All the values in the table below come from calculations, not measurements: PBEsol in the unnamed code was used to work out the bulk modulus, shear modulus and longitudinal speed of sound of 18 crystals that contain titanium.

| crystal | bulk modulus (GPa) | shear modulus (GPa) | longitudinal speed of sound (km/s) |
|---|---|---|---|
| TiTa2NbN4 (Pmm2) | 330 | 218.47 | 7.5 |
| TiWC (P3m1) | 257 | 125.00 | 6.2 |
| TiCu4Ru (F-43m) | 195 | 54.61 | 5.4 |
| TiMoN2 (Pnnm) | 336 | 214.59 | 9.1 |
| TiNb2SiC4 (P3m1) | 188 | 48.90 | 7.1 |
| TiSnPb2O6 (P4mm) | 121 | 52.53 | 4.7 |
| Ce3TiO8 (C2/m) | 200 | 45.47 | 6.2 |
| HfTi2WO8 (Pmm2) | 111 | 33.15 | 5.7 |
| ZrHfTi2Si8 (Amm2) | 139 | 108.42 | 7.2 |
| TiAlCu (half-Heusler) | 120 | 63.59 | 6.5 |
| TiTaAl4 (Amm2) | 130 | 86.17 | 6.4 |
| HfTiNbN3 (I4mm) | 286 | 161.87 | 7.3 |
| Ti3Ag (Cu3Au type) | 126 | 19.26 | 4.9 |
| Ti3CdN (Pm-3m) | 170 | 88.83 | 6.7 |
| TiAlWC (P-6m2) | 187 | 127.21 | 6.5 |
| Ti2AlAg (P3m1) | 117 | 57.77 | 5.8 |
| TiV2N (P4/nmm) | 229 | 88.05 | 7.6 |
| TiCo2O4 (spinel) | 201 | 52.29 | 7.1 |

The highest longitudinal speed of sound in this table is that of TiMoN2, 9.1 km/s, while the lowest is that of TiSnPb2O6, 4.7 km/s. As a rule, crystals with a higher bulk modulus also have a higher longitudinal speed of sound, though there are exceptions. Not every pair follows this. The longitudinal speed of sound of TiWC (6.2 km/s) is lower than that of ZrHfTi2Si8 (7.2 km/s), even though TiWC has a higher bulk modulus, 257 GPa against 139 GPa. Comparing TiCu4Ru with TiAlCu gives another counter-example. Of the two, TiCu4Ru has the higher bulk modulus, 195 GPa rather than 120 GPa, and yet the longitudinal speed of sound of TiCu4Ru, 5.4 km/s, is lower than the 6.5 km/s found for TiAlCu.